## Table of volume per atom and density for crystals that contain silver

This report covers 12 crystals that contain silver. Their volume per atom and density were obtained from PBEsol calculations carried out with GPAW 26.7.0. We list the mean atomic mass as well, but it is fixed by the formula and not computed in these runs.

| crystal | structure | mean atomic mass (u) | volume per atom (Å³) | density (g/cm³) |
|---|---|---|---|---|
| NaAg4Bi2 | R-3m | 124.63 | 22.7 | 9.12 |
| NbCo2Ag | Heusler | 79.66 | 13.2 | 9.99 |
| CdAg7 | Cmmm | 108.44 | 17.0 | 10.62 |
| CuAgCl2 | R-3m | 60.58 | 17.8 | 5.65 |
| LiAlAgAu | F-43m | 84.69 | 15.7 | 8.97 |
| InAg | C2/m | 111.34 | 20.0 | 9.27 |
| AgAu6Sn5 | P3m1 | 156.94 | 21.1 | 12.35 |
| InCuAgPt | Pmmm | 120.33 | 15.7 | 12.70 |
| Zn4Ag3Pd | R-3m | 86.44 | 15.0 | 9.58 |
| Zn2CdAg | Heusler | 87.76 | 16.0 | 9.10 |
| Ni2CuAg3 | Amm2 | 84.09 | 13.7 | 10.21 |
| InAg4Au2Sn | P3m1 | 132.37 | 18.5 | 11.88 |

The mean atomic mass and the volume per atom broadly move together here. Where the mean atomic mass is higher, the volume per atom is mostly larger too. An example that breaks the trend is Zn4Ag3Pd, which has a higher mean atomic mass than CuAgCl2 (86.44 u and 60.58 u) but a volume per atom that is smaller (15.0 Å³ and 17.8 Å³).